The table below lists the volume per atom and density of 8 crystals of space group C2/m, calculated with MACE-MPA-0 in MACE.

| crystal | volume per atom (Å³) | density (g/cm³) |
|---|---|---|
| Na | 36.5 | 1.0 |
| Sr6Si2SO | 29.5 | 3.5 |
| Li4AlIn2As | 18.0 | 4.1 |
| YCO | 14.6 | 4.4 |
| Mg4ZnSe5 | 20.5 | 4.5 |
| Mg3SnPb2Se6 | 25.2 | 5.9 |
| Co4NiPdPt2O8 | 10.8 | 8.9 |
| WMo | 15.9 | 14.7 |

In terms of volume per atom, the extremes are Na (36.5 Å³) and Co4NiPdPt2O8 (10.8 Å³). On the whole, the density tends to fall as the volume per atom rises. Compare Mg3SnPb2Se6 with Li4AlIn2As: the former has the larger volume per atom, at 25.2 Å³ against 18.0 Å³, but its density of 5.9 g/cm³ is higher than the 4.1 g/cm³ of Li4AlIn2As. Li4AlIn2As packs its atoms more tightly, yet Mg3SnPb2Se6 is the denser crystal. This comes from the heavier atoms of Mg3SnPb2Se6, which average 90.0 u against 44.9 u.